The table lists the band gap and formation energy of 12 crystals that contain magnesium, calculated with r2SCAN in GPAW. Unlike the other columns, the mean atomic mass comes from the formula alone and was not calculated.

\begin{tabular}{lrrr}
\hline
crystal & band gap (eV) & mean atomic mass (u) & formation energy (eV/atom) \\
\hline
MgZn3F8 (Immm) & 4.8 & 31.0 & -2.884 \\
Mg2SiGeN4 (Pc) & 4.1 & 25.7 & -1.024 \\
Mg3Zn3Se4S2 (Pmn2\_1) & 2.7 & 54.1 & -1.201 \\
Mg3Zn2CdTe6 (Cm) & 2.1 & 90.1 & -0.798 \\
Mg3CoF8 (C2/m) & 1.8 & 23.7 & -3.414 \\
MgZnCdO3 (P1) & 1.5 & 41.7 & -1.852 \\
MgWN2 (P6\_3/mmc) & 1.2 & 59.0 & -1.075 \\
MgPb4Se2S3 (Cm) & 0.9 & 110.7 & -0.832 \\
Mg2Ni (I4/mcm) & 0.0 & 35.8 & -0.119 \\
MgAu3 (Cu3Au type) & 0.0 & 153.8 & -0.392 \\
MgAuP (P4/nmm) & 0.0 & 84.1 & -0.268 \\
Mg3SnTe2Se2 (Pmmm) & 0.0 & 75.6 & -0.915 \\
\hline
\end{tabular}

Crystals with a larger band gap tend to have a lower formation energy, though not without exception. Not every pair follows the tendency. Mg2SiGeN4 has the larger band gap (4.1 eV, compared with 1.8 eV for Mg3CoF8), yet its formation energy is higher (−1.024 eV/atom, compared with −3.414 eV/atom). If we take only the 4 crystals that contain zinc, the mean band gap is 2.8 eV. The crystals outside this group give a mean of 1.0 eV.